### The elastic constant C44, volume per atom and lattice parameter c of crystals with the wurtzite structure

Below you will find 11 crystals with the wurtzite structure, each with its elastic constant C44, volume per atom and lattice parameter c. These numbers were calculated, not measured: the method is SevenNet-0, and the program is SevenNet.

```
crystal  C44 (GPa)  volume per atom (Å³)   c (Å)
BeO            125                  7.01  4.3981
AlN             99                 10.62  5.0146
ZnO             35                 12.41  5.2995
BeS             44                 14.48  5.6324
ZnS             27                 20.27  6.3140
AlP             28                 20.83  6.3583
SiGe            30                 22.07  6.5857
MgS             20                 23.10  6.5348
ZnSe            20                 23.70  6.6640
ZnTe            14                 29.59  7.1581
CdSe            11                 29.97  7.1834
```

Of all the crystals in the table, BeO has the highest elastic constant C44, 125 GPa, and CdSe has the lowest, 11 GPa. Crystals with a higher elastic constant C44 mostly have a smaller volume per atom. SiGe and ZnS go against this. With 30 GPa, SiGe has the higher elastic constant C44 (for ZnS it is 27 GPa), but the volume per atom of SiGe, 22.07 Å³, is larger than that of ZnS, 20.27 Å³.